## Net spin moment per atom outside the frozen 4f shells and band gap on the k-point mesh of crystals that contain oxygen

This table holds calculated net spin moment per atom outside the frozen 4f shells and band gap on the k-point mesh for 7 crystals that contain oxygen. The method is r2SCAN, and the program is VASP. Before these calculations, the structures had been relaxed with PBE+U. Gaps under 0.1 eV are given as zero. Unlike the other columns, the mean atomic mass is taken from the formula alone.

| crystal | structure | net moment per atom, without frozen 4f (μB) | mean atomic mass (u) | gap on the k-point mesh (eV) |
|---|---|---|---|---|
| NaTm4CrO8 | Cmmm | 0.00 | 62.8 | 1.97 |
| LiTmV2O6 | C2/c | 0.20 | 37.4 | 0.94 |
| LiTb4CrO8 | Cmmm | 0.00 | 58.8 | 1.70 |
| NdNiO3 | Pnma | 0.20 | 50.2 | 0.00 |
| SrTmMnO4 | Pbcn | 0.57 | 53.6 | 0.00 |
| BaDyFe2O5 | Pmma | 0.00 | 54.6 | 0.53 |
| CaPrV2O6 | Pmn2_1 | 0.30 | 37.9 | 0.00 |

Crystals with a larger band gap on the k-point mesh mostly have a smaller net spin moment per atom outside the frozen 4f shells. Compare LiTmV2O6 and BaDyFe2O5. The band gap on the k-point mesh of LiTmV2O6 is larger, 0.94 eV against 0.53 eV, but its net spin moment per atom outside the frozen 4f shells is larger: 0.20 μB against 0.00 μB.

These results say nothing about whether every crystal here can actually be made. Some exist only on paper.